# Summary of ionisation energy, minimum direct gap and electron affinity for films that contain gallium

Below are 20 films that contain gallium. Their ionisation energy, minimum direct gap and electron affinity were calculated using HSE06@PBE as implemented in GPAW. Relaxation of the structures had been done with LDA ahead of these runs.

```
crystal               crystal structure                    film  ionisation energy (eV)  minimum direct gap (eV)  electron affinity (eV)
GaSb(110)                   zinc blende                  17.1 Å                   4.708                      1.3                    3.72
AlGaO3(001)                        C2/m                  16.5 Å                   8.146                      3.6                    4.68
GaIn2P3(100)                       Imm2                   8.0 Å                   5.655                      2.1                    3.70
GaAlAs2(010)                         Cm                  17.9 Å                   5.455                      2.1                    3.60
Ga2SbAs(110)                          –  9 Å, As at the surface                   4.968                      1.3                    3.83
GaTlSe2(100)                     I4/mcm                  11.7 Å                   5.851                      1.0                    4.81
Al2GaP3(11-20)                     P3m1                   5.8 Å                   6.069                      1.3                    4.91
AlGa4As5(010)                        Cm                   8.0 Å                   5.431                      1.9                    3.78
RbGaHF3(100)                          –   7 Å, H at the surface                   8.510                      8.0                    0.81
Ga3AsP2(11-20)                     P3m1                   3.9 Å                   5.853                      2.7                    3.44
GaInN2(11-20)                      P3m1                   8.3 Å                   6.066                      1.8                    4.29
GaInO3(0001)                        R-3                   4.7 Å                   6.506                      3.0                    3.52
Al2Ga2In2As5N(11-20)                  –   8 Å, N at the surface                   5.448                      1.6                    3.90
GaAlN2(11-20)                      P3m1                   9.4 Å                   6.654                      3.7                    2.94
GaAlP2(11-20)                      P3m1                   9.6 Å                   6.082                      2.7                    3.70
Ga3AlN4(010)                         Cm                   6.3 Å                   6.657                      3.4                    3.24
GaBSbAs(11-20)                      R3m                   7.6 Å                   5.099                      1.6                    3.95
GaBP2(11-20)                        R3m                   3.5 Å                   6.091                      2.3                    3.78
GaAlSb2(11-20)                      R3m                   8.6 Å                   4.937                      1.6                    3.79
Li3AlGa2O6(100)                    C2/m                  12.9 Å                   6.494                      3.9                    2.59
```

The minimum direct gap ranges from 1.0 eV for GaTlSe2(100) to 8.0 eV for RbGaHF3(100). On the whole, the minimum direct gap is larger where the ionisation energy is higher. Compare Al2GaP3(11-20) and AlGa4As5(010): 6.069 eV against 5.431 eV for the ionisation energy, but 1.3 eV against 1.9 eV for the minimum direct gap, so the minimum direct gap of Al2GaP3(11-20) is smaller despite its higher ionisation energy. The 4 crystals that contain antimony have a mean minimum direct gap of 1.5 eV, against 2.8 eV for the rest.